# Crystals that contain titanium: volume per atom, shear modulus and minimum optical phonon frequency

This table lists the volume per atom, shear modulus and minimum optical phonon frequency of 10 crystals that contain titanium. The values were calculated with PET-OMAD-S in UPET.

| crystal | structure | volume per atom (Å³) | shear modulus (GPa) | min. optical phonon at Γ (cm⁻¹) |
|---|---|---|---|---|
| Hf2Ti3VN6 | Cm | 9.962 | 149.8 | 123.42 |
| Ti2Nb2CN3 | Pmmm | 10.134 | 149.5 | 141.77 |
| ZrTiTaSi6 | P2 | 14.771 | 98.6 | 108.72 |
| Zr2TiMoSi8 | Amm2 | 15.008 | 84.6 | 119.21 |
| TiMo4 | Fmmm | 15.346 | 72.4 | 88.35 |
| Ti2NbAl5 | P4/mmm | 15.753 | 71.1 | 149.87 |
| TiAl6W | P4/mmm | 15.117 | 62.8 | 128.27 |
| TiPtSn | half-Heusler | 19.408 | 55.0 | 184.26 |
| TiV4Mo | F-43m | 13.994 | 40.4 | 146.25 |
| TiAl4Cu | P4/nmm | 17.729 | 28.4 | 89.79 |

Hf2Ti3VN6 has a shear modulus of 149.8 GPa. This is the highest shear modulus in the table. TiAl4Cu has the lowest shear modulus, at 28.4 GPa. In most cases, a higher shear modulus goes with a smaller volume per atom.

The trend does not hold for TiMo4 and TiV4Mo. TiMo4 has a shear modulus of 72.4 GPa, while TiV4Mo has 40.4 GPa. However, TiMo4 has a volume per atom of 15.346 Å³, which is larger than the 13.994 Å³ of TiV4Mo. I split the table into two groups. The 3 crystals that contain aluminium have a mean shear modulus of 54.1 GPa. For the rest, the mean is 92.9 GPa.